The table below lists the formation energy, bulk modulus and elastic constant C11 of 7 crystals that contain aluminium. All values were calculated with PBEsol using Quantum ESPRESSO.

\begin{tabular}{lrrr}
\hline
crystal & formation energy (eV/atom) & bulk modulus (GPa) & C11 (GPa) \\
\hline
AlBBiAs (R3m) & 0.20 & 72.7 & 144 \\
Al2TeC (P-4m2) & -0.02 & 92.7 & 155 \\
Al3Sb2As (I-4m2) & -0.20 & 58.8 & 107 \\
Ti3Al (P6\_3/mmc) & -0.29 & 122.0 & 196 \\
TaAlFe2 (Heusler) & -0.48 & 240.0 & 440 \\
Al3CoNiRu (P4mm) & -0.63 & 191.6 & 291 \\
Al4CoPtRu2 (P4/mmm) & -0.74 & 207.6 & 322 \\
\hline
\end{tabular}

The bulk modulus of TaAlFe2, 240.0 GPa, is the highest in the table, while that of Al3Sb2As, 58.8 GPa, is the lowest. In this table the order by bulk modulus matches the order by elastic constant C11 without a single exception.